## Calculated Debye temperature, Young's modulus and longitudinal speed of sound of crystals of space group I4/mmm

The table below lists the Debye temperature, Young's modulus and longitudinal speed of sound of 14 crystals of space group I4/mmm, all calculated with PBEsol in the unnamed plane-wave code.

```
crystal     elastic Debye temperature (K)  Young's modulus (GPa)  longitudinal speed of sound (km/s)
La4InTe3                            210.2                   70.6                                3.76
K2Na4MnCl8                          245.5                   26.6                                3.98
YIn4N5                              510.1                  260.1                                6.27
W4Mo3                               400.7                  367.1                                5.62
CoCu2                               400.5                  178.1                                5.44
CoGe2                               272.6                   86.2                                4.64
Sr2AlO4                             497.4                  156.6                                6.38
Ti2Ta3                              201.8                   83.1                                4.02
Ba8Bi4H2O                           182.8                   51.0                                3.09
Cu5Ag3                              307.6                  127.8                                4.57
HfTa3C4                             581.9                  543.1                                6.59
TaPd3                               363.1                  263.7                                5.18
Fe2Ni5Pd                            491.1                  268.0                                6.14
Nb7V                                244.6                   84.4                                5.08
```

There is a tendency, rather than a strict rule, for a higher Young's modulus to accompany a higher longitudinal speed of sound. One case running against this is W4Mo3, whose Young's modulus (367.1 GPa) exceeds that of Sr2AlO4 (156.6 GPa) while its longitudinal speed of sound (5.62 km/s) is lower than that of Sr2AlO4 (6.38 km/s). Another counter-example is given by Cu5Ag3 and Nb7V. Although Cu5Ag3 has a higher Young's modulus (127.8 GPa, against 84.4 GPa for Nb7V), its longitudinal speed of sound of 4.57 km/s is lower than the 5.08 km/s found for Nb7V. Of the crystals listed, HfTa3C4 has the highest Young's modulus (543.1 GPa) and K2Na4MnCl8 the lowest (26.6 GPa).